Computed elastic constant C13, formation energy, Young's modulus and volume per atom for a set of crystals that contain niobium

We report the elastic constant C13, formation energy, Young's modulus and volume per atom of 11 crystals that contain niobium, calculated at the PBEsol level with the unnamed plane-wave code.

```
crystal,structure,C13 (GPa),formation energy (eV/atom),Young's modulus (GPa),volume per atom (Å³)
HfTaNbRu3,P4mm,201.98,-0.3991,216.22,15.8
NbIr2Mo5,P-4m2,175.04,-0.1592,311.29,15.3
NbVMo,I4mm,150.31,-0.0668,130.18,15.2
Nb2Al3Ni,P6_3/mmc,106.00,-0.5206,277.42,14.6
Nb3P2C,R32,160.70,-0.6249,252.26,14.2
NbRuMoC,P-6m2,186.34,-0.1970,314.68,13.1
NbAl5Ni4,P4/mmm,142.86,-0.6085,206.40,12.6
HfTaNbC3,I4mm,119.73,-0.7818,527.67,11.3
NbCo6Mo,P-6m2,163.48,-0.1668,366.41,11.3
ZrHfNb2N4,P3m1,181.16,-1.5657,427.42,11.0
HfNb3N4,P-6m2,165.35,-1.4358,495.83,10.7
```

The highest Young's modulus in the table belongs to HfTaNbC3 (527.67 GPa), and the lowest to NbVMo (130.18 GPa). In broad terms, the Young's modulus tends to be lower where the volume per atom is larger.

One exception is NbIr2Mo5 relative to NbAl5Ni4. The volume per atom is 15.3 Å³ for NbIr2Mo5 and 12.6 Å³ for NbAl5Ni4, but the Young's modulus of NbIr2Mo5, 311.29 GPa, is higher than the 206.40 GPa of NbAl5Ni4. The mean Young's modulus is 416.78 GPa for the 4 crystals that contain hafnium and 265.52 GPa for all others.